For 14 crystals of four elements, the effective electron mass and electronic permittivity were calculated with r2SCAN+D3(BJ) using the unnamed code, and the results are given in the table. Prior to these calculations, the structures were relaxed with r2SCAN. The mean atomic mass listed in the table is obtained from the formula alone, not from the calculations.

```json
[
  {"crystal": "TiGeN2O", "structure": "Cc", "electron mass (mₑ)": 2.15, "electronic relative permittivity": 4.58, "mean atomic mass (u)": 32.9},
  {"crystal": "Sc2TaNbO8", "structure": "P2", "electron mass (mₑ)": 2.11, "electronic relative permittivity": 4.83, "mean atomic mass (u)": 41.0},
  {"crystal": "Cs4Sn4BrCl11", "structure": "Pm", "electron mass (mₑ)": 0.91, "electronic relative permittivity": 3.44, "mean atomic mass (u)": 73.8},
  {"crystal": "Cs4Sn4Br5Cl7", "structure": "Pm", "electron mass (mₑ)": 0.83, "electronic relative permittivity": 3.56, "mean atomic mass (u)": 82.7},
  {"crystal": "LuYAl2O6", "structure": "Imm2", "electron mass (mₑ)": 0.80, "electronic relative permittivity": 3.91, "mean atomic mass (u)": 41.4},
  {"crystal": "LaYAl2O6", "structure": "Imm2", "electron mass (mₑ)": 0.78, "electronic relative permittivity": 4.15, "mean atomic mass (u)": 37.8},
  {"crystal": "Cs2Sn2Br5Cl", "structure": "Pmc2_1", "electron mass (mₑ)": 0.65, "electronic relative permittivity": 3.72, "mean atomic mass (u)": 93.8},
  {"crystal": "Ca2AuBrO2", "structure": "R-3m", "electron mass (mₑ)": 0.56, "electronic relative permittivity": 4.03, "mean atomic mass (u)": 64.8},
  {"crystal": "NbGa2SbO8", "structure": "Cm", "electron mass (mₑ)": 0.45, "electronic relative permittivity": 3.99, "mean atomic mass (u)": 40.2},
  {"crystal": "Y2ScGaN4", "structure": "Pm", "electron mass (mₑ)": 0.39, "electronic relative permittivity": 6.31, "mean atomic mass (u)": 43.6},
  {"crystal": "GaInTeS2", "structure": "Cc", "electron mass (mₑ)": 0.27, "electronic relative permittivity": 5.64, "mean atomic mass (u)": 75.3},
  {"crystal": "GaAgSiSe4", "structure": "I-4", "electron mass (mₑ)": 0.22, "electronic relative permittivity": 6.54, "mean atomic mass (u)": 74.5},
  {"crystal": "Mg2Cd2TeS3", "structure": "Cm", "electron mass (mₑ)": 0.21, "electronic relative permittivity": 5.02, "mean atomic mass (u)": 62.2},
  {"crystal": "GaAuSiSe4", "structure": "I-4", "electron mass (mₑ)": 0.17, "electronic relative permittivity": 7.90, "mean atomic mass (u)": 87.2}
]
```

An inverse relation between effective electron mass and electronic permittivity is seen: the crystals with a larger effective electron mass mostly show a lower electronic permittivity. The tendency does not hold for TiGeN2O and Cs2Sn2Br5Cl. With an effective electron mass of 2.15 mₑ, TiGeN2O exceeds Cs2Sn2Br5Cl (0.65 mₑ), but its electronic permittivity, 4.58, is higher than that of Cs2Sn2Br5Cl, 3.72. Sc2TaNbO8 and NbGa2SbO8 likewise run counter to the trend, since for Sc2TaNbO8 a larger effective electron mass (2.11 mₑ versus 0.45 mₑ) is accompanied by a higher electronic permittivity (4.83 versus 3.99). A mean effective electron mass of 0.30 mₑ is obtained for the 5 crystals that contain gallium, and one of 1.00 mₑ for the rest. The effective electron mass is largest for TiGeN2O (2.15 mₑ) and smallest for GaAuSiSe4 (0.17 mₑ).